**Calculated minimum optical phonon frequency, volume per atom and maximum zone-centre phonon frequency without LO shift of crystals of three elements**

The table below lists the minimum optical phonon frequency, volume per atom and maximum zone-centre phonon frequency without LO shift of 7 crystals of three elements, all calculated with optB88-vdW in VASP 6.6.1.

| crystal | structure | min. optical phonon at Γ (cm⁻¹) | volume per atom (Å³) | max. phonon at Γ, no LO shift (cm⁻¹) |
|---|---|---|---|---|
| Sr2AuAs | Heusler | 68.1 | 27.5 | 125.7 |
| AuPd2Sn | P4/mmm | 58.9 | 17.3 | 160.8 |
| LiSnBi | half-Heusler | 95.1 | 32.3 | 165.5 |
| WSiGe | I4mm | 169.0 | 14.8 | 352.9 |
| Ru4Si3Ge | R3 | 141.2 | 13.8 | 422.3 |
| AlCuO2 | P6_3/mmc | 73.6 | 10.2 | 827.5 |
| GeCO4 | I-4 | 200.6 | 11.1 | 951.4 |

LiSnBi stands out with the largest volume per atom in the table (32.3 Å³), while the smallest volume per atom belongs to AlCuO2 (10.2 Å³). As a rule, though not without exceptions, the crystals whose volume per atom is larger have a lower maximum zone-centre phonon frequency without LO shift. One exception is worth pointing out: LiSnBi has a larger volume per atom than Sr2AuAs (32.3 Å³ against 27.5 Å³), but its maximum zone-centre phonon frequency without LO shift is higher, 165.5 cm⁻¹ compared with 125.7 cm⁻¹. If we separate out the 3 crystals that contain germanium, their volume per atom averages 13.2 Å³, against 21.8 Å³ for the others.